This table collects the lattice parameter a, Poisson's ratio and elastic constant C44 of 7 crystals of space group P-6m2 that contain tin. Each value was calculated in VASP 6.6.1 with r2SCAN.

```
crystal      a (Å)  Poisson's ratio  C44 (GPa)
CsSn2AsBr2  4.2787             0.32      17.72
SiSn        4.2320             0.23      31.67
BaAlSn      4.6413             0.20      29.78
Sn2SbCl     4.3215             0.35      13.59
KSn2AsBr2   4.2187             0.32      16.80
KSnPBr2     4.3802             0.32      13.67
Sn2SbBr     4.3149             0.32      16.13
```

The Poisson's ratio and the elastic constant C44 tend to move in opposite directions: where the Poisson's ratio is higher, the elastic constant C44 is mostly lower. One counterexample is SiSn, whose Poisson's ratio of 0.23 is higher than that of BaAlSn (0.20). Its elastic constant C44 of 31.67 GPa is nevertheless higher than the 29.78 GPa found for BaAlSn. A mean elastic constant C44 of 16.08 GPa is found for the 4 crystals that contain bromine, compared with 25.01 GPa for the rest.